Calculated mean nearest-neighbour distance and density of crystals of space group P3m1

Here we compare 13 crystals of space group P3m1 by their mean nearest-neighbour distance and density. The values are not measured but calculated, with SevenNet-l3i5 in SevenNet 0.13.0. Unlike the other columns, the mean atomic mass was not calculated but taken from the formula.

```
crystal    mean nearest-neighbour distance (Å)  mean atomic mass (u)  density (g/cm³)
AlGa3P4                                  2.381                  45.0             3.58
Al2GaAs2P                                2.428                  50.8             3.74
Al5GaAs6                                 2.479                  54.5             3.83
AlBAs2                                   2.219                  46.9             4.13
AlGa5As6                                 2.485                  68.8             4.80
MgZn2CdO4                                2.017                  41.4             5.12
MnZnTeO                                  2.210                  66.0             5.20
BaTiTe3                                  3.000                 113.6             5.64
WMoSi2C4                                 1.930                  48.0             6.84
HfTiSbP                                  2.596                  94.8             8.08
InCoAu2Sn                                2.746                 137.3            11.03
Ni3PtSiPb                                2.421                 101.1            11.42
InCoAu2                                  2.755                 141.9            13.70
```

On the whole, the mean atomic mass is higher where the density is higher, though the tendency is not without exceptions. An exception is MgZn2CdO4: its density is higher than that of Al2GaAs2P (5.12 g/cm³ against 3.74 g/cm³), yet its mean atomic mass is lower (41.4 u against 50.8 u). The heavier atoms of Al2GaAs2P would by themselves make it denser than MgZn2CdO4. They occupy more space, however, at 22.55 Å³ per atom against 13.44 Å³, and this is what makes Al2GaAs2P the less dense crystal, because density is the mean atomic mass divided by the volume per atom. The highest density in the table belongs to InCoAu2, at 13.70 g/cm³, and the lowest to AlGa3P4, at 3.58 g/cm³. Averaged over the 5 crystals that contain aluminium, the density is 4.02 g/cm³. Over the remaining crystals it is 8.38 g/cm³.